**The elastic constants C11 of crystals of space group R3m**

For 8 crystals of space group R3m, the elastic constants C11 were calculated with PET-MAD-S 1.6, using UPET 0.3.1. The results are collected in the table that follows. Mean atomic masses follow from the chemical formulas and are therefore not computed quantities. Not every crystal in this list is known to be obtainable, and calculations of this sort cannot decide the question. A few exist only on paper.

| crystal | C11 (GPa) | mean atomic mass (u) |
|---|---|---|
| B2PN | 388.5 | 16.7 |
| Si7Ge2Sn | 141.9 | 46.1 |
| Ba3TiMoO8 | 68.2 | 52.6 |
| GaSbAsP | 103.6 | 74.3 |
| Hf2Mo2C3N | 440.3 | 74.9 |
| In5Sb3PN | 65.6 | 98.4 |
| GaIn6Te6Se | 61.9 | 114.5 |
| SiPb3 | 57.0 | 162.4 |

The highest elastic constant C11 in the table belongs to Hf2Mo2C3N (440.3 GPa), the lowest to SiPb3 (57.0 GPa). Broadly speaking, mean atomic mass and elastic constant C11 move in opposite directions in this table. One departure from the rule concerns Hf2Mo2C3N and Si7Ge2Sn. Although Hf2Mo2C3N has the higher mean atomic mass (74.9 u, compared with 46.1 u), its elastic constant C11 of 440.3 GPa is higher than the 141.9 GPa of Si7Ge2Sn. For the 3 members of the table that contain nitrogen, the mean elastic constant C11 comes to 298.1 GPa. The other crystals reach a mean of 86.5 GPa.